The table lists the defect formation energy and maximum shift of a host atom of 17 aluminium interstitials, calculated with PET-OMat-S+D3(BJ) in UPET 0.3.1.

| crystal | crystal structure | defect | defect formation energy (eV) | max. shift of a host atom (Å) |
|---|---|---|---|---|
| AlAs | wurtzite | Al interstitial, cell of 49 atoms | 3.42 | 0.119 |
| AlGaPN | Pmn2_1 | Al interstitial, cell of 33 atoms | 2.20 | 1.640 |
| Al2O3 | R3m | Al interstitial, cell of 36 atoms | 6.20 | 2.113 |
| Al4GaAs5 | Imm2 | Al interstitial, cell of 31 atoms | 3.21 | 0.289 |
| AlSbSe3 | P3m1 | Al interstitial, cell of 36 atoms | -0.20 | 1.780 |
| ZnAl6SiN8 | Pm | Al interstitial, cell of 33 atoms | 6.46 | 1.044 |
| AlP | zinc blende | Al interstitial, cell of 33 atoms | 3.27 | 0.116 |
| Al5GaSb6 | P3m1 | Al interstitial, cell of 49 atoms | 1.23 | 2.568 |
| Al3BN4 | Cmc2_1 | Al interstitial, cell of 33 atoms | 5.62 | 0.951 |
| AlSb | Cmc2_1 | Al interstitial, −1% biaxial strain in the (10-10) plane, cell of 33 atoms | 1.85 | 0.086 |
| Al2TeSe | R3m | Al interstitial, cell of 29 atoms | 1.31 | 0.296 |
| AlInCdO4 | Imma | Al interstitial, cell of 29 atoms | 0.84 | 1.613 |
| AlIn4As4P | R3m | Al interstitial, cell of 31 atoms | 2.21 | 0.115 |
| Al4GeO8 | C2/m | Al interstitial, cell of 27 atoms | 0.40 | 1.874 |
| AlIn7N8 | P-42m | Al interstitial, cell of 33 atoms | 2.44 | 0.273 |
| AlN | wurtzite | Al interstitial, cell of 49 atoms | 8.37 | 0.835 |
| Al5AsP4 | I-4 | Al interstitial, cell of 41 atoms | 3.11 | 0.182 |

No crystal in the table exceeds the maximum shift of a host atom of the Al interstitial in Al5GaSb6 (2.568 Å), and none falls below that of the Al interstitial in AlSb (0.086 Å). The values of defect formation energy and maximum shift of a host atom in the table appear unrelated. The 3 crystals that contain oxygen have a mean maximum shift of a host atom of 1.867 Å, the others one of 0.735 Å. Defect energies are given for neutral defects, with atoms exchanged with the pure elements.